The table brings together 14 films that contain thallium and their band gap, electron affinity and ionisation energy, every figure the result of a calculation with HSE06@PBE, run in GPAW. The crystal structures had already been relaxed with PBEsol before these calculations were made.

| crystal | crystal structure | film | band gap (eV) | electron affinity (eV) | ionisation energy (eV) |
|---|---|---|---|---|---|
| CsTlICl(110) | P4mm | 6.8 Å | 4.0 | 1.323 | 5.32 |
| KTlBr2(11-20) | P-3m1 | 9.0 Å | 4.1 | 2.094 | 6.15 |
| NaTlF2(11-20) | R-3m | 5.2 Å | 3.6 | 2.170 | 5.82 |
| KTlCl2(10-10) | P-3m1 | 15.0 Å | 4.6 | 2.180 | 6.79 |
| TlBr(110) | rock salt | 9.3 Å | 3.4 | 2.510 | 5.94 |
| InTlI2(010) | – | 12 Å, Tl at the surface | 1.8 | 2.636 | 4.39 |
| YTlBr4(010) | Cmmm | 5.2 Å | 4.4 | 2.662 | 7.05 |
| RbTlO(100) | P4/nmm | 12.7 Å | 0.9 | 3.024 | 3.93 |
| BaTlSiH(11-20) | P3m1 | 4.5 Å | 0.6 | 3.106 | 3.74 |
| TlBiTeSe(11-20) | R3m | 4.4 Å | 1.8 | 3.289 | 5.07 |
| Tl3AsSe3(11-20) | R3m | 9.7 Å | 1.6 | 3.391 | 4.99 |
| TlHgSe(001) | – | 7 Å, Tl at the surface | 1.0 | 3.531 | 4.48 |
| InTlS2(11-20) | R-3m | 5.8 Å | 1.6 | 3.711 | 5.31 |
| ZnTl2GeSe4(100) | I-42m | 4.0 Å | 1.4 | 4.504 | 5.95 |

As a loose trend, the band gap is smaller in those crystals whose electron affinity is larger. The trend is not without exceptions. The electron affinity of InTlS2(11-20) is larger than that of BaTlSiH(11-20), 3.711 eV compared with 3.106 eV, but the band gap of InTlS2(11-20) is larger: 1.6 eV against 0.6 eV. The electron affinity spans the range from 1.323 eV for CsTlICl(110) to 4.504 eV for ZnTl2GeSe4(100).